Crystals of space group Cm that contain oxygen compared by density, Debye temperature and Young's modulus

Below you will find 10 crystals of space group Cm that contain oxygen, each with its density, Debye temperature and Young's modulus. These numbers were calculated, not measured: the method is SevenNet-0+D3(BJ), and the program is SevenNet 0.13.0.

| crystal | density (g/cm³) | elastic Debye temperature (K) | Young's modulus (GPa) |
|---|---|---|---|
| TaNbAl2O8 | 5.27 | 538 | 190.06 |
| Si4SN4O | 2.89 | 725 | 185.22 |
| Sc2AlGaO6 | 4.25 | 592 | 175.11 |
| AlInO3 | 5.60 | 462 | 139.34 |
| HfTi2VO8 | 4.97 | 438 | 125.90 |
| MgZrTa2O8 | 6.60 | 315 | 86.13 |
| MgZnCdO3 | 5.15 | 344 | 84.01 |
| SrHfTaNbO8 | 6.54 | 299 | 80.99 |
| MgZnGeO4 | 4.46 | 363 | 74.99 |
| Hf4SN4O | 6.84 | 185 | 38.76 |

Of all the crystals in the table, Hf4SN4O has the highest density, 6.84 g/cm³, and Si4SN4O has the lowest, 2.89 g/cm³. Crystals with a higher density mostly have a lower Debye temperature.

Here is one case that does not fit: the density is 5.27 g/cm³ for TaNbAl2O8 and 4.46 g/cm³ for MgZnGeO4, while the Debye temperature is 538 K for TaNbAl2O8 and 363 K for MgZnGeO4, so TaNbAl2O8 has the higher Debye temperature of the two. On average, the density is 6.14 g/cm³ for the 3 crystals that contain tantalum and 4.88 g/cm³ for the remaining ones.